For 10 point defects in crystals that contain osmium, the change in volume per atom and density of states near the Fermi level given below were calculated with PBEsol using the unnamed code.

| crystal | crystal structure | defect | change in volume (%) | DOS within 0.4 eV of the Fermi level (states/eV per atom) |
|---|---|---|---|---|
| ThOs2B2 | Fddd | Ba-doped, cell of 30 atoms | 0.96 | 0.336 |
| OsMo3 | Pm-3n | Au-doped, cell of 32 atoms | 0.46 | 0.962 |
| ZrOs2 | P6_3/mmc | W-doped, cell of 36 atoms | −0.72 | 0.874 |
| ScOs2 | P6_3/mmc | Hf-doped, cell of 36 atoms | 0.02 | 0.897 |
| Li2NbOsO6 | R-3 | Te-doped, cell of 40 atoms | 0.11 | 0.257 |
| LuOs3B2 | P6/mmm | Pt-doped, cell of 36 atoms | 0.27 | 0.531 |
| ThOs2Si2 | I4/mmm | Co-doped, cell of 25 atoms | −0.97 | 0.488 |
| CsOs2O6 | Fd-3m | H-doped, cell of 36 atoms | −0.44 | 0.542 |
| Os | hcp | 2.78% Ag, +1.5% biaxial strain in the (0001) plane | 0.29 | 0.590 |
| LiOsO3 | R-3c | Na-doped, cell of 40 atoms | 1.48 | 0.540 |

Among the crystals listed, Au-doped OsMo3 has the highest density of states near the Fermi level, at 0.962 states/eV per atom, and Te-doped Li2NbOsO6 the lowest density of states near the Fermi level, at 0.257 states/eV per atom. No consistent trend connects the density of states near the Fermi level with the change in volume per atom in this table. Pt-doped LuOs3B2 and Na-doped LiOsO3 have nearly the same density of states near the Fermi level (0.531 states/eV per atom and 0.540 states/eV per atom) but clearly different values of the change in volume per atom, at 0.27 % and 1.48 %.